Minimum direct gap and mean nearest-neighbour distance of crystals of space group I-4m2

For 16 crystals of space group I-4m2, minimum direct gap and mean nearest-neighbour distance were calculated with PBE, using CP2K. The results are collected below.

```
crystal    minimum direct gap (eV)  mean nearest-neighbour distance (Å)
Al2InSb3                      0.56                                2.735
YGeSbS4                       0.29                                2.730
GaIn2P3                       0.55                                2.499
AlGa4As5                      0.36                                2.494
AlGa2As3                      0.57                                2.492
AlGa2AsP2                     1.22                                2.411
AlGa4P5                       1.65                                2.385
AlGa2P3                       1.77                                2.385
Al2GaP2N                      0.39                                2.182
AlB2AsP2                      0.74                                2.099
Al2InN3                       1.68                                1.962
AlGa4N5                       1.87                                1.955
Al2GaN3                       3.11                                1.916
LaYV2O8                       2.89                                1.840
Zr2TiSiO8                     3.54                                1.799
LaTaSi2O8                     3.07                                1.755
```

Mean nearest-neighbour distance and minimum direct gap mostly change in opposite directions, with larger mean nearest-neighbour distances going along with smaller minimum direct gaps. Al2InSb3 and AlGa4As5 go against this. Al2InSb3 has the larger mean nearest-neighbour distance (2.735 Å against 2.494 Å), yet its minimum direct gap, 0.56 eV, is larger than that of AlGa4As5, 0.36 eV. A further case is AlGa2As3 against Al2GaP2N. Although AlGa2As3 has the larger mean nearest-neighbour distance (2.492 Å versus 2.182 Å), its minimum direct gap is larger, at 0.57 eV compared with 0.39 eV for Al2GaP2N. At 3.54 eV, the minimum direct gap of Zr2TiSiO8 is the largest in the table. At 0.29 eV, that of YGeSbS4 is the smallest. Whether every crystal listed here can actually be made is not settled by these calculations. Some of them are known only on paper.